Below, the density, minimum direct gap, effective hole mass and effective electron mass are listed for 11 crystals that contain bismuth. These values were obtained from calculations with PBEsol in VASP.

```
crystal             density (g/cm³)  minimum direct gap (eV)  hole mass (mₑ)  electron mass (mₑ)
K4BiPCl12 (R-3m)                2.7                      1.0           1.984               1.315
Li2TlBiCl6 (Fm-3m)              3.0                      1.4           0.161               1.063
Cs2AgBiCl6 (Fm-3m)              4.3                      2.7           0.393               0.365
TlBiCl4 (Cmmm)                  4.5                      1.6           0.623               0.492
Al3BiO6 (Pm)                    4.5                      1.1           1.177               0.821
Cs2InBiF6 (Fm-3m)               5.2                      1.9           0.308               0.411
SrCaMg4Bi4 (P2/m)               5.8                      0.5           0.087               0.039
LaAl2BiO6 (I-42m)               7.7                      2.6           1.202               0.293
YBi2ClO4 (P4/mmm)               7.7                      1.5           0.918               0.250
ScBiN2 (C2/m)                   8.4                      0.8           0.389               0.417
Bi4BrNO4 (C2/m)                 9.2                      0.5           0.980               0.264
```

The density is highest for Bi4BrNO4 (9.2 g/cm³) and lowest for K4BiPCl12 (2.7 g/cm³). The density and the effective electron mass broadly run in opposite directions: the crystals with a higher density mostly have a smaller effective electron mass. This does not hold for ScBiN2 and SrCaMg4Bi4. The density of ScBiN2 is higher (8.4 g/cm³ against 5.8 g/cm³), but its effective electron mass is larger, at 0.417 mₑ against 0.039 mₑ.